## Results for crystals with the zinc-blende structure: volume per atom and band gap

The table below lists the volume per atom and band gap of 14 crystals with the zinc-blende structure, calculated with TPSS in VASP 6.6.1. Unlike the other columns, the mean atomic mass was not calculated. It is fixed by the formula of each crystal.

```
crystal,mean atomic mass (u),volume per atom (Å³),band gap (eV)
SiC,20,10.39,1.3
CdSe,96,29.81,0.7
VN,32,11.03,0.0
BAs,43,13.90,1.2
ScN,29,14.67,2.4
GeSn,96,29.60,0.0
AlN,20,10.55,3.3
BeO,13,6.96,6.8
TiN,31,12.15,0.0
ZnTe,96,28.61,1.4
InSb,118,35.97,0.0
TaN,97,13.43,0.0
TaGe,127,24.78,0.0
InN,64,16.02,0.0
```

On the whole, the mean atomic mass is higher where the volume per atom is larger. CdSe and TaGe go against this tendency. The volume per atom is larger for CdSe (29.81 Å³) than for TaGe (24.78 Å³), whereas the mean atomic mass of CdSe, 96 u, is lower than that of TaGe, 127 u. Of the crystals in the table, InSb has the largest volume per atom (35.97 Å³) and BeO the smallest volume per atom (6.96 Å³).